### Point defects in crystals that contain hafnium: gap between filled and empty levels and distance to the site's neighbours

I calculated the gap between filled and empty levels and distance to the site's neighbours of 18 point defects in crystals that contain hafnium with r2SCAN in VASP, and the table below lists the results.

```
crystal    crystal structure                      defect  gap between filled and empty levels (eV)  mean distance to neighbours (Å)
Hf3Ge3N8                Imm2                     12.5% C                                      0.15                           2.1433
ZrHf3O8                I-42m   V-doped, cell of 24 atoms                                      0.62                           1.8426
Ba2ZrHfO6             P4/mmm  Sr-doped, cell of 30 atoms                                      3.86                           2.9295
Hf2Si3C5                 R3m   V-doped, cell of 30 atoms                                      0.00                           1.9647
ZrHfGe2O8               P422   Y-doped, cell of 48 atoms                                      0.00                           2.3232
Hf3N4                  I-43d                    8.33% Pd                                      0.00                           2.3872
HfSnO4                 P-4m2   V-doped, cell of 24 atoms                                      0.89                           1.8770
HfTiO4                  C2/m                    16.7% Bi                                      0.44                           2.2162
Hf2GeSnO8               Immm  Ta-doped, cell of 36 atoms                                      0.00                           2.0143
HfZn2O4               spinel   P-doped, cell of 28 atoms                                      0.00                           2.4470
ThHf2O6                P-31m                     16.7% N                                      1.52                           2.2540
HfO2                  Pca2_1  Cu-doped, cell of 24 atoms                                      0.42                           2.1452
HfSnS4                  Imma   P-doped, cell of 24 atoms                                      0.73                           2.6220
Zr3HfO8                 Amm2  Nb-doped, cell of 24 atoms                                      0.35                           2.0022
HfSiC2                   R3m   B-doped, cell of 28 atoms                                      0.00                           1.8386
HfCoBi          half-Heusler  Ni-doped, cell of 24 atoms                                      0.00                           2.6863
HfSn3S8                 R-3m  Bi-doped, cell of 24 atoms                                      0.00                           2.7199
HfSiO4              I4_1/amd  Mn-doped, cell of 36 atoms                                      0.00                           2.1838
```

There is no clear tendency linking the gap between filled and empty levels to the distance to the site's neighbours among these crystals.